**Tabulated refractive index at 193 nm and minimum direct gap of crystals that contain sulfur**

Calculations with HSE06, carried out in VASP, provide the refractive index at 193 nm and minimum direct gap of the 8 crystals that contain sulfur listed below.

```
crystal	structure	refractive index at 193 nm	minimum direct gap (eV)
MgGe2SeS2	I4/mmm	1.58	0.9
MgSn2SeS2	I4/mmm	1.62	1.1
CuSiBiS	R3m	2.08	1.1
CuSiPS	R3m	2.09	1.9
Mg5HgSe2S4	P3m1	2.83	2.2
In2S3	Cc	2.60	2.7
AlCuS2	P6_3/mmc	2.84	2.8
BeS	P4_2/mnm	3.28	4.9
```

At 3.28, the refractive index at 193 nm of BeS is the highest in this set. That of MgGe2SeS2, at 1.58, is the lowest. In general, crystals with a larger minimum direct gap also have a higher refractive index at 193 nm, although the relation is not strict. The tendency is not followed by In2S3 and Mg5HgSe2S4. Here In2S3 has the larger minimum direct gap, 2.7 eV compared with 2.2 eV, while its refractive index at 193 nm of 2.60 is lower than the value of 2.83 for Mg5HgSe2S4. Averaged over the 3 crystals that contain selenium, the refractive index at 193 nm is 2.01. For the others, the average is 2.58.